### Calculated substitution energy, distance to the site's neighbours, maximum atomic spin moment and change in volume per atom of zinc-doped crystals

The table covers 14 zinc-doped crystals. Each row gives substitution energy, distance to the site's neighbours, maximum atomic spin moment and change in volume per atom as calculated with PBE, using VASP 6.6.1.

```
crystal     crystal structure                      defect  substitution energy (eV)  mean distance to neighbours (Å)  max. spin moment of an atom (μB)  change in volume (%)
AlBO3                    R-3c  Zn-doped, cell of 40 atoms                     6.292                            1.798                              0.17                 3.047
AlCuSi2N4                 I-4  Zn-doped, cell of 32 atoms                     2.972                            2.033                              0.16                 1.162
Al3InN4                 P-43m  Zn-doped, cell of 32 atoms                     1.047                            2.036                              0.11                −1.572
Nb3Ga3N8                   Pm  Zn-doped, cell of 28 atoms                     1.962                            2.053                              0.11                 0.000
Al2Ga2SiO8                 Cm  Zn-doped, cell of 26 atoms                     5.899                            2.087                              0.16                 2.823
ScAl2InO6                  R3  Zn-doped, cell of 40 atoms                     7.048                            2.149                              0.11                −0.362
Sc2Al2InN5               R-3m  Zn-doped, cell of 40 atoms                     3.735                            2.204                              0.12                 0.885
Sc2CdS4                   I-4  Zn-doped, cell of 35 atoms                     4.124                            2.364                              0.09                −1.089
HfMnBe24                 C2/m  Zn-doped, cell of 26 atoms                     0.421                            2.460                              2.43                 2.842
MnGaCo2               Heusler  Zn-doped, cell of 32 atoms                     0.924                            2.486                              2.74                −0.166
HfFe2             cubic Laves  Zn-doped, cell of 24 atoms                     0.487                            2.517                              1.83                 0.432
Ni3Si              Cu3Au type  Zn-doped, cell of 32 atoms                     1.412                            2.523                              0.06                 0.762
FeCo                     R-3m  Zn-doped, cell of 32 atoms                    −0.232                            2.537                              2.49                 0.229
FeAuPd6                P4/mmm  Zn-doped, cell of 32 atoms                    −0.978                            2.788                              3.28                −0.769
```

As a rule, though not a strict one, a crystal with a higher substitution energy has a smaller distance to the site's neighbours. Against this tendency, Zn-doped Sc2CdS4 has a higher substitution energy than Zn-doped Al3InN4 (4.124 eV against 1.047 eV) and yet a larger distance to the site's neighbours (2.364 Å against 2.036 Å). Averaged over the crystals that contain oxygen, 3 in all, the substitution energy is 6.413 eV. For the rest it is 1.443 eV.